This brief covers 8 crystals of space group Pnma that contain hydrogen. For each, it gives density, minimum direct gap and minimum optical phonon frequency. The values come from PBEsol calculations run in the unnamed plane-wave code.

```
crystal  density (g/cm³)  minimum direct gap (eV)  min. optical phonon at Γ (cm⁻¹)
PbH2                7.38                     0.96                             −336
Cu2HIO              5.24                     0.55                              −44
Li2HIO              2.80                     4.36                               26
Na2HIO              2.63                     3.39                               26
BaH2                4.40                     3.14                               61
SrH2                3.48                     3.67                               81
CaH2                2.04                     3.55                              127
MgH2                1.79                     3.20                              132
```

The density and the minimum optical phonon frequency tend to move in opposite directions. Crystals with a higher density mostly have a lower minimum optical phonon frequency. Not every pair fits. For SrH2, the density is 3.48 g/cm³, higher than the 2.63 g/cm³ of Na2HIO. Its minimum optical phonon frequency of 81 cm⁻¹ is higher than the 26 cm⁻¹ of Na2HIO. MgH2 has the highest minimum optical phonon frequency in the table: 132 cm⁻¹. PbH2 has the lowest: −336 cm⁻¹. Read negative phonon frequencies in the table as imaginary frequencies. Their presence means that the structure is not stable in this form.